## Calculated formation energy and minimum direct gap of crystals of space group I4/mmm

For 7 crystals of space group I4/mmm, the formation energy and minimum direct gap were calculated with LDA, using SIESTA 5.4.2, and the results are collected in the following table.

| crystal | formation energy (eV/atom) | minimum direct gap (eV) |
|---|---|---|
| ZnPb4Se5 | -0.490 | 0.742 |
| SrCu2S2 | -1.115 | 0.900 |
| Sc2InN3 | -1.742 | 0.388 |
| Ba3Sn2O7 | -2.726 | 2.161 |
| SrLi2Nb2O7 | -3.121 | 1.880 |
| Y2SeO2 | -3.459 | 2.458 |
| Ba3Zr2O7 | -3.693 | 3.167 |

The largest minimum direct gap in the table is found for Ba3Zr2O7, at 3.167 eV, and the smallest minimum direct gap for Sc2InN3, at 0.388 eV. A tendency can be seen in the table: where the minimum direct gap is larger, the formation energy is usually lower. An exception to this is found in ZnPb4Se5 and Sc2InN3. The minimum direct gap of ZnPb4Se5 is larger (0.742 eV against 0.388 eV), yet its formation energy is higher, at -0.490 eV/atom compared with -1.742 eV/atom. A mean minimum direct gap of 2.417 eV is obtained for the 4 crystals that contain oxygen, and one of 0.677 eV for the rest.